Density of states near the Fermi level, elastic constant C44, mean nearest-neighbour distance and lattice parameter c for a set of crystals of space group P-3m1 that contain carbon

The table below lists the density of states near the Fermi level, elastic constant C44, mean nearest-neighbour distance and lattice parameter c of 10 crystals of space group P-3m1 that contain carbon, all calculated with PBEsol in Quantum ESPRESSO 7.5.

```
crystal   DOS within 0.2 eV of the Fermi level (states/eV per atom)  C44 (GPa)  mean nearest-neighbour distance (Å)   c (Å)
BaAl2C2                                                       0.298         77                                 2.27  6.9472
HfNbC2                                                        0.331        113                                 2.30  5.5991
HfTaC2                                                        0.287        121                                 2.29  5.5806
Zr3CN2                                                        0.302        194                                 2.28  7.9453
Zr2HfCN2                                                      0.283        198                                 2.26  7.9243
Hf2TiC2N                                                      0.179        210                                 2.23  7.7276
Zr2TaC2N                                                      0.279        219                                 2.26  7.8656
Hf2TaC2N                                                      0.248        231                                 2.25  7.7938
VMoC2                                                         0.717        253                                 2.12  5.4460
WMoC2                                                         0.329        332                                 2.19  5.6951
```

The elastic constant C44 ranges from 77 GPa for BaAl2C2 up to 332 GPa for WMoC2. As a general trend, a crystal with a higher elastic constant C44 tends to have a smaller mean nearest-neighbour distance. One case running against this is HfTaC2, whose elastic constant C44 (121 GPa) exceeds that of BaAl2C2 (77 GPa) while its mean nearest-neighbour distance (2.29 Å) is larger than that of BaAl2C2 (2.27 Å).